**A table of formation energy and mean nearest-neighbour distance for crystals that contain niobium**

This table covers 13 crystals that contain niobium. The formation energy and mean nearest-neighbour distance shown for each were computed with PBEsol, and the runs were done in VASP.

```
crystal      structure  formation energy (eV/atom)  mean nearest-neighbour distance (Å)
NbRu           WC type                        0.04                                2.737
Nb3Cd            Pm-3n                        0.17                                2.694
KLiNbCl6         F-43m                       -1.48                                2.615
GdNbS4            C2/c                       -1.37                                2.440
TaNbCo8Mo2        P3m1                       -0.13                                2.431
TaNbCu6S8        P-42m                       -0.63                                2.316
HfTa3NbC5         I4mm                       -0.74                                2.219
Ba2NbSnO6       P4/mmm                       -2.63                                2.214
HfNb3Se5O3        Pmm2                       -1.48                                2.203
TaNbCr4C6         Pmmm                       -0.09                                2.060
KNa2TaNb2O9         Pm                       -2.65                                2.059
HfNbW2O8          Pmmm                       -2.43                                2.004
Ti3NbO8           Pmm2                       -2.97                                1.869
```

There is a tendency for the formation energy and the mean nearest-neighbour distance to rise together, so a higher formation energy usually comes with a larger mean nearest-neighbour distance. One exception is TaNbCr4C6, with a formation energy of -0.09 eV/atom and a mean nearest-neighbour distance of 2.060 Å, compared with KLiNbCl6, with a formation energy of -1.48 eV/atom and a mean nearest-neighbour distance of 2.615 Å. Its formation energy is higher, but its mean nearest-neighbour distance is smaller. In this table, NbRu has the largest mean nearest-neighbour distance, at 2.737 Å, and Ti3NbO8 the smallest, at 1.869 Å.